Calculated formation energy, density of states near the Fermi level and volume per atom for crystals that contain zirconium

Using CP2K 2026.2 and PBE, the formation energy, density of states near the Fermi level and volume per atom were calculated for 15 crystals that contain zirconium, as listed in the table below.

| crystal | structure | formation energy (eV/atom) | DOS within 0.2 eV of the Fermi level (states/eV per atom) | volume per atom (Å³) |
|---|---|---|---|---|
| ZrTi2NiSi4 | Pm | −0.569 | 0.58 | 15.009 |
| ZrRuSi2 | Pmc2_1 | −0.530 | 0.47 | 16.057 |
| ZrTi2NbN4 | Cmmm | −1.569 | 0.44 | 10.694 |
| Zr2In3Au3 | Amm2 | −0.326 | 0.55 | 20.706 |
| ZrZn2Al | P4/mmm | −0.404 | 0.33 | 16.893 |
| ZrHfCo4Ge4 | Cmmm | −0.370 | 0.66 | 14.712 |
| ZrTiC2 | P-6m2 | −0.761 | 0.14 | 11.577 |
| Zr4AlCd | P-6m2 | −0.196 | 0.89 | 21.624 |
| ZrSi3Ge2C2 | Cm | 0.018 | 0.14 | 15.162 |
| ZrTiVSi3 | Amm2 | −0.568 | 0.48 | 15.625 |
| ZrSeSN2 | I-4m2 | −0.091 | 0.63 | 16.371 |
| ZrTiGe2 | Pmma | −0.511 | 0.49 | 18.087 |
| ZrNb3WC5 | R3m | −0.534 | 0.32 | 11.347 |
| ZrMoCN | P4/mmm | −0.764 | 0.48 | 11.312 |
| ZrNbSi2 | Pmmm | −0.433 | 0.57 | 17.008 |

Looking at the formation energy, ZrTi2NbN4 is at the low end of the table with −1.569 eV/atom and ZrSi3Ge2C2 at the high end with 0.018 eV/atom. A larger volume per atom tends to come with a higher formation energy in this table. ZrTiGe2 and ZrSi3Ge2C2 go against this: ZrTiGe2 has a volume per atom of 18.087 Å³ and ZrSi3Ge2C2 one of 15.162 Å³, but the formation energy is −0.511 eV/atom for ZrTiGe2 and 0.018 eV/atom for ZrSi3Ge2C2, so that of ZrTiGe2 is lower. Likewise, ZrRuSi2 does not follow the pattern relative to ZrHfCo4Ge4. Its volume per atom is larger (16.057 Å³, compared with 14.712 Å³ for ZrHfCo4Ge4), and yet its formation energy of −0.530 eV/atom is lower than the value of −0.370 eV/atom for ZrHfCo4Ge4. Averaged over the 5 crystals that contain titanium, the formation energy is −0.796 eV/atom. For the rest it is −0.363 eV/atom.